**Effective electron mass, Debye temperature and effective hole mass of crystals of four elements**

We calculated the effective electron mass, Debye temperature and effective hole mass for 12 crystals of four elements, using PBEsol in VASP, and collected the results in the table that follows.

```
crystal       structure  electron mass (mₑ)  elastic Debye temperature (K)  hole mass (mₑ)
SrHfAl2O6        P4/mmm                0.55                         690.43           0.814
Ga2InAsP2          Imm2                0.06                         341.93           0.134
AlGa4InP6            R3                0.15                         408.42           0.273
Hf3TiNi4Si4       P-43m                0.65                         448.68           0.820
Mg3Cd3Te5Se        P3m1                0.12                         169.23           0.288
Sr2ZnTeO6         Fm-3m                0.24                         488.30           1.059
Al4SbAs2P           R3m                0.32                         370.49           0.261
Al4SbAs2P         I-42m                0.22                         373.10           0.248
Cs2Ge2Br3Cl3         Cm                0.14                         164.49           0.082
SrAlSnH            P3m1                0.21                         322.48           0.805
Na3CaYTe4         P-43m                0.88                         132.05           0.879
HfSi2SnO8          Cmmm                0.38                         686.18           1.502
```

HfSi2SnO8 comes out with the largest effective hole mass in the table, 1.502 mₑ, while Cs2Ge2Br3Cl3 has the smallest, 0.082 mₑ. Looking across the table, a larger effective electron mass tends to come with a larger effective hole mass. An exception is SrHfAl2O6: its effective electron mass is larger than that of Sr2ZnTeO6 (0.55 mₑ against 0.24 mₑ), yet its effective hole mass is smaller (0.814 mₑ against 1.059 mₑ).